**Mean nearest-neighbour distance, bulk modulus and density of crystals of space group R3m that contain antimony**

For 15 crystals of space group R3m that contain antimony we calculated the mean nearest-neighbour distance, bulk modulus and density with MACE-MPA-0, using MACE 0.3.16, and the results are collected in the table below.

```
crystal     mean nearest-neighbour distance (Å)  bulk modulus (GPa)  density (g/cm³)
Ga4InSbP4                                  2.43                66.3             4.48
AlGaIn2Sb4                                 2.74                44.1             5.13
NaSbTeSe                                   3.01                29.5             4.93
Al4SbAs2P                                  2.46                75.5             3.56
Al4BiSbAs2                                 2.54                55.6             4.52
Al2In5Sb7                                  2.78                42.4             5.13
ScSbO3                                     2.05                83.9             4.63
BiSb                                       3.02                33.0             7.90
MnSbO3                                     2.01                81.1             5.62
GaB3SbP3                                   2.08               109.1             4.33
AlGa3Sb3As                                 2.61                50.8             4.96
CoNiSi2Sb2                                 2.52               118.2             6.82
HgGeSb2                                    2.73                41.4             6.43
TiSbO3                                     2.02                95.2             5.22
GaInSb2                                    2.73                44.6             5.39
```

The bulk modulus and the mean nearest-neighbour distance broadly move in opposite directions: a higher bulk modulus usually comes with a smaller mean nearest-neighbour distance. CoNiSi2Sb2 and MnSbO3 run against this tendency. Although the bulk modulus of CoNiSi2Sb2 is higher, 118.2 GPa as against 81.1 GPa, its mean nearest-neighbour distance (2.52 Å) is larger than that of MnSbO3 (2.01 Å). Of all the crystals listed, CoNiSi2Sb2 has the highest bulk modulus (118.2 GPa) and NaSbTeSe the lowest (29.5 GPa).